GPAW calculations at the PBEsol level gave the volume per atom and density of 17 crystals of space group Imm2 shown in the table. Unlike the other columns, the mean atomic mass is not calculated but taken from the formula.

```
crystal	volume per atom (Å³)	mean atomic mass (u)	density (g/cm³)
TaNbGe2BiSb	19.27	125.0	10.77
ReMoTe2S2	21.22	100.2	7.85
GeSn2Pb3	35.51	155.3	7.26
ZnHg2Te2S	28.96	125.6	7.20
Hf2TiVO8	11.32	48.6	7.14
V4Ge5Sn	17.10	68.6	6.66
Hf2SeS3	22.83	88.7	6.45
BaCaZr2O6	13.74	45.6	5.51
AlB2Sb3	21.10	69.0	5.43
Co3NiRuSi10	13.11	41.2	5.21
Ti3SiO4	10.21	29.5	4.79
Li2SnTe3	31.71	85.9	4.50
Li2GeTe3	29.61	78.2	4.39
Li2SiTe3	28.85	70.8	4.07
Al2AsP	17.10	40.0	3.88
Mg2SnH2O5	13.90	24.9	2.98
NaPO2	15.46	21.5	2.31
```

Of all crystals in the table, TaNbGe2BiSb has the highest density, at 10.77 g/cm³. NaPO2 has the lowest, at 2.31 g/cm³. Crystals with a higher mean atomic mass mostly also have a higher density.

This does not hold for Li2SnTe3 and Hf2TiVO8: Li2SnTe3 has the higher mean atomic mass of the two, 85.9 u compared with 48.6 u, while its density of 4.50 g/cm³ is lower than the 7.14 g/cm³ of Hf2TiVO8. Although the atoms of Li2SnTe3 are heavier on average, Li2SnTe3 is less dense than Hf2TiVO8. This is because its volume per atom, 31.71 Å³, is larger than that of Hf2TiVO8, 11.32 Å³, by a greater factor.

Not all of these crystals are necessarily possible to make, and this is not shown by calculations of this kind. Some exist only on paper.